**The net spin moments per atom outside the frozen 4f shells of crystals of space group I4/mmm that contain oxygen**

The entries of the following table give the net spin moments per atom outside the frozen 4f shells of 8 crystals of space group I4/mmm that contain oxygen, as computed with r2SCAN in VASP 6.6.1. All structures entering these calculations had previously been relaxed with PBE+U. Of the quantities in the table, the mean atomic mass is the one that follows from the formula rather than from a calculation.

```
crystal,"net moment per atom, without frozen 4f (μB)",mean atomic mass (u)
Sm4Co2NiO10,0.1,55
BaNd2Mn2O7,0.7,54
SrEr2Fe2O7,0.0,54
Ba2SmV2O7,0.2,53
Ba2Pr2Co4O11,0.6,51
CaDy2Cr2O7,0.0,48
Sr2Nd2Mn3O10,0.6,46
Sr2NdMn2O7,0.6,45
```

Separating the table into the 3 crystals that contain manganese and the rest gives mean values of the net spin moment per atom outside the frozen 4f shells of 0.6 μB and 0.2 μB respectively. Within this set, the net spin moment per atom outside the frozen 4f shells of a crystal gives little indication of its mean atomic mass.